Calculated density and lattice parameter a for crystals of space group P-4m2

Table of density and lattice parameter a for 6 crystals of space group P-4m2. The calculations were done in Quantum ESPRESSO with PW91. Expect slightly too low densities here, since PW91 usually gives volumes slightly larger than measured.

\begin{tabular}{lrr}
\hline
crystal & density (g/cm³) & a (Å) \\
\hline
Na2InAuP2 & 5.349 & 4.256 \\
LuNbO4 & 8.203 & 3.552 \\
YTaO4 & 7.953 & 3.584 \\
Na2InAgP2 & 4.185 & 4.274 \\
Na2InCuP2 & 3.908 & 4.134 \\
In2AsN & 6.016 & 3.944 \\
\hline
\end{tabular}

The lattice parameter a runs from 3.552 Å for LuNbO4 up to 4.274 Å for Na2InAgP2. There is a general tendency for a higher density to come with a smaller lattice parameter a. Compare Na2InAuP2 with Na2InCuP2: density is 5.349 g/cm³ and 3.908 g/cm³, lattice parameter a is 4.256 Å and 4.134 Å. So Na2InAuP2 has the higher density but the larger lattice parameter a.